Here we consider 8 films with (0001) faces that contain nickel and report their surface energy and mean nearest-neighbour distance, which were calculated at the MEAM level with LAMMPS 22 Jul 2025.

```
crystal         crystal structure    film  surface energy (J/m²)  mean nearest-neighbour distance (Å)
Al3Ni2(0001)                P-3m1   4.9 Å                  1.170                               2.4170
CoNi3(0001)              P6_3/mmc   8.0 Å                  1.610                               2.4581
Fe4CoNi2(0001)               R-3m   5.7 Å                  2.291                               2.3811
Ni(0001)                      hcp  14.1 Å                  1.546                               2.4763
Fe2Ni(0001)             CdI2 type   4.8 Å                  2.280                               2.3929
TiNi3(0001)              P6_3/mmc  10.3 Å                  2.101                               2.5055
CoNi2(0001)             CdI2 type   6.0 Å                  1.581                               2.4536
MnFe2Ni9(0001)              P-3m1  18.2 Å                  1.819                               2.4866
```

The highest surface energy in the table belongs to Fe4CoNi2(0001) (2.291 J/m²), and the lowest to Al3Ni2(0001) (1.170 J/m²). There is no evident connection here between the surface energy and the mean nearest-neighbour distance. The 3 crystals that contain iron have a mean surface energy of 2.130 J/m², compared with 1.602 J/m² for the rest.